Here we give the formation energy and mean nearest-neighbour distance of 12 crystals that contain hafnium. The values come from PBE calculations in CP2K. The calculations do not give the mean atomic mass. We obtain it from the formula.

<table>
<tr><th>crystal</th><th>mean atomic mass (u)</th><th>formation energy (eV/atom)</th><th>mean nearest-neighbour distance (Å)</th></tr>
<tr><td>HfTiSiGe (Pmmm)</td><td>82</td><td>−0.4550</td><td>2.65</td></tr>
<tr><td>HfPd2PtGe2 (P2/m)</td><td>122</td><td>−0.4577</td><td>2.67</td></tr>
<tr><td>HfTaSi4 (P2/c)</td><td>79</td><td>−0.4926</td><td>2.57</td></tr>
<tr><td>HfTaWC3 (C2/c)</td><td>97</td><td>−0.5818</td><td>2.21</td></tr>
<tr><td>HfTi3Si3Ge (Pm)</td><td>60</td><td>−0.7297</td><td>2.54</td></tr>
<tr><td>HfNbN2 (Pmmn)</td><td>75</td><td>−1.4958</td><td>2.24</td></tr>
<tr><td>HfWO4 (Pc)</td><td>71</td><td>−2.5678</td><td>2.05</td></tr>
<tr><td>Sr2HfSnO6 (P4/mmm)</td><td>57</td><td>−2.7486</td><td>2.23</td></tr>
<tr><td>HfTaO4 (I4_1/a)</td><td>71</td><td>−2.9504</td><td>2.00</td></tr>
<tr><td>Ba2HfTiO6 (P4mm)</td><td>60</td><td>−3.2663</td><td>2.16</td></tr>
<tr><td>HfTiO4 (I-4m2)</td><td>48</td><td>−3.3060</td><td>1.99</td></tr>
<tr><td>HfO2 (P3_121)</td><td>70</td><td>−3.3421</td><td>1.94</td></tr>
</table>

The table shows a trend. When the mean nearest-neighbour distance is larger, the formation energy is mostly higher too. HfTaWC3 and HfNbN2 are a counterexample. With 2.24 Å against 2.21 Å, HfNbN2 has the larger mean nearest-neighbour distance. But its formation energy is lower: −1.4958 eV/atom, against −0.5818 eV/atom for HfTaWC3. Compare HfTaWC3 with Sr2HfSnO6. Their mean nearest-neighbour distance is close, 2.21 Å and 2.23 Å. But the formation energy is −0.5818 eV/atom for HfTaWC3 and −2.7486 eV/atom for Sr2HfSnO6.